# Sheets that contain tungsten: band gap and mean nearest-neighbour distance

Calculations with rev-vdW-DF2 in VASP gave the band gap and mean nearest-neighbour distance of 8 sheets that contain tungsten. The table shows the results.

```
crystal                             form  band gap (eV)  mean nearest-neighbour distance (Å)
ReWO6                           2 layers           0.00                               1.8180
W2Mo2Te7S                   single layer           0.00                               2.6718
WSe2          parallel, Se over a hollow           1.35                               2.5450
WTeSe      turned 180°, Se over a hollow           0.87                               2.6155
W3SeS5                      single layer           1.85                               2.4267
WMoTe3S                     single layer           1.07                               2.5726
WMoTe2Se2                       3 layers           1.02                               2.6044
VWMoS6                      single layer           0.00                               2.3790
```

The mean nearest-neighbour distance and the band gap show no clear relation in this table. The mean nearest-neighbour distance ranges from 1.8180 Å for ReWO6 to 2.6718 Å for W2Mo2Te7S.